**Computed minimum direct gap and ionisation energy of films that contain silver**

Listed below are 9 films that contain silver. For each, the minimum direct gap and ionisation energy were obtained by calculation with HISS in the unnamed code. All calculations use structures relaxed beforehand with HSE06.

\begin{tabular}{lrrrr}
\hline
crystal & crystal structure & film & minimum direct gap (eV) & ionisation energy (eV) \\
\hline
BeAg2SnS4(100) & I-4 & 8.4 Å & 2.804 & 6.098 \\
InAg2BS4(100) & I-4 & 8.3 Å & 2.997 & 6.236 \\
AlAgO2(10-10) & P6\_3/mmc & 12.5 Å & 4.146 & 6.278 \\
Ag2SiSe3(100) & Cmc2\_1 & 6.0 Å & 3.026 & 6.328 \\
Ag2GeTeS2(100) & Imm2 & 8.3 Å & 2.283 & 6.364 \\
Ag3AsS4(100) & Pmn2\_1 & 3.9 Å & 3.229 & 6.474 \\
GaAg2BS4(100) & I-4 & 11.0 Å & 2.696 & 6.649 \\
AlAgHg2S4(100) & I-42m & 11.5 Å & 2.763 & 7.447 \\
Ag2SeO4(001) & Fddd & 6.3 Å & 4.042 & 8.613 \\
\hline
\end{tabular}

The largest minimum direct gap in the table belongs to AlAgO2(10-10), with 4.146 eV, and the smallest to Ag2GeTeS2(100), with 2.283 eV. No systematic dependence of the minimum direct gap on the ionisation energy can be discerned among the crystals listed.